Overview of crystals that contain aluminium with calculated Debye temperature and elastic constant C11

We calculate the Debye temperature and elastic constant C11 of 11 crystals that contain aluminium with PET-OMat-S, using UPET 0.3.1, and collect the values in the table below.

```
crystal	elastic Debye temperature (K)	C11 (GPa)
ScAlFe2O6 (R3)	686	330.0
Al5Sb4P (R3m)	301	95.6
Zr3HfAl4N8 (P-3m1)	716	464.8
Rb2KAlF6 (Fm-3m)	303	77.0
AlMoN2 (P3m1)	539	282.7
ScAl2InN4 (P4/mmm)	764	418.2
Al2SbAs (R3m)	320	103.7
Al6NiCu2 (P-3m1)	415	149.6
LuAl2 (cubic Laves)	380	173.0
Al4CoAs4Se (R3m)	329	118.0
Al3Co2Ir (P4/mmm)	505	297.0
```

The table shows a tendency for the elastic constant C11 to increase along with the Debye temperature. Rb2KAlF6 departs from this tendency: its Debye temperature is higher than that of Al5Sb4P (303 K against 301 K), yet its elastic constant C11 is lower (77.0 GPa against 95.6 GPa).